**Density of states near the Fermi level and work function in films with (110) faces**

The table lists the density of states near the Fermi level and work function of 9 films with (110) faces. All values were calculated with PBE+D3(BJ) in VASP. The crystal structures were relaxed beforehand with a different method, PBEsol.

```
crystal,crystal structure,film,DOS within 0.2 eV of the Fermi level (states/eV per atom),work function (eV)
Au(110),bcc,4.6 Å,0.312,5.3
ZnCu(110),CsCl type,8.2 Å,0.340,4.6
Cu(110),fcc,13.9 Å,0.290,4.3
Si2GeC(110),Pmn2_1,9.2 Å,0.234,4.3
Cu7Ag2(110),–,"11 Å, Ag at the surface",0.291,4.1
Cu7Sb2(110),–,"11 Å, Sb at the surface",0.305,4.0
Li2ZnGe(110),F-43m,6.5 Å,0.347,3.9
LiZn(110),CsCl type,6.4 Å,0.338,3.6
BaCaSi4(110),C222_1,19.5 Å,0.264,2.7
```

Li2ZnGe(110) has the highest density of states near the Fermi level in the table, 0.347 states/eV per atom. Si2GeC(110) has the lowest density of states near the Fermi level, 0.234 states/eV per atom. Sorting by density of states near the Fermi level gives no clear order in the work function.